Crystals of space group P3m1 that contain oxygen: band gap and formation energy

The table below gives the band gap and formation energy of 8 crystals of space group P3m1 that contain oxygen, calculated with PBE in CP2K. The column for mean atomic mass needs no calculation, since the formula determines it. These results say nothing about whether each crystal can actually be made. Some are known only from calculations.

```
crystal	mean atomic mass (u)	band gap (eV)	formation energy (eV/atom)
Mg4SiGeO8	23	3.73	-2.4229
Ga2CO	42	0.00	-0.4367
Ba2SrTi3O9	43	2.43	-3.1158
Cu5SnO6	44	0.00	-0.4314
LuY2ScO6	49	3.59	-3.4660
CaTiTeO2	50	0.00	-2.2811
Zn2SnO3	50	0.00	-1.1654
LaTiBi2O6	70	0.00	-1.8349
```

- On the whole, the band gap and the formation energy move in opposite directions: a larger band gap mostly goes with a lower formation energy.
- One exception is Mg4SiGeO8. Its band gap of 3.73 eV is larger than the 2.43 eV of Ba2SrTi3O9, but its formation energy, -2.4229 eV/atom, is higher than that of Ba2SrTi3O9, -3.1158 eV/atom.
- The formation energy is highest for Cu5SnO6 and lowest for LuY2ScO6, with values of -0.4314 eV/atom and -3.4660 eV/atom.